This table covers 21 crystals that contain cadmium. It gives their minimum direct gaps, calculated with GLLB-SC. The program was GPAW. The geometries come from an earlier relaxation with PBE. The mean atomic mass is not a calculated result. It follows from the formula.

```
crystal       structure  minimum direct gap (eV)  mean atomic mass (u)
Ca3CdF8           Pm-3m                    9.013                 32.05
Zn3CdF8           Pm-3m                    6.124                 38.38
Mg3CdS4            P3m1                    4.095                 39.20
MgCd2O3           P-3m1                    1.954                 49.52
Mg3Zn2Cd3S8        C2/m                    2.026                 49.84
ZnCdO2               Cm                    1.297                 52.45
Ba3CdF8           Pm-3m                    8.785                 56.37
Zn2CdS3            Imm2                    2.860                 56.56
CdZnS2           Pmn2_1                    2.670                 60.48
BeCd2SeS2          Imm2                    2.335                 62.82
MgCd2SeS2          P3m1                    2.239                 65.37
Zn2Cd2SeS3           Pm                    1.906                 66.34
ZnCd2SeS2          P3m1                    1.494                 72.22
ZnCdSe2           P-4m2                    1.525                 83.93
Cd2SeS              R3m                    1.547                 83.96
Cd6Se5S            P3m1                    1.421                 91.78
Cd3TeSeS           Imm2                    1.183                 95.98
TiCdCu2Te4        I-42m                    1.085                 99.72
Zn3Cd3Te4Se2       P3m1                    0.672                100.14
ZnCdTe2           P-4m2                    1.344                108.25
Cd3Te2Se         P6_3mc                    0.828                111.90
```

The mean atomic mass and the minimum direct gap tend to move in opposite directions. A higher mean atomic mass usually comes with a smaller minimum direct gap. Not every pair fits. For Zn2Cd2SeS3 the mean atomic mass is 66.34 u and the minimum direct gap is 1.906 eV. For ZnCdO2 they are 52.45 u and 1.297 eV. The minimum direct gap of Zn2Cd2SeS3 is larger, although its mean atomic mass is higher.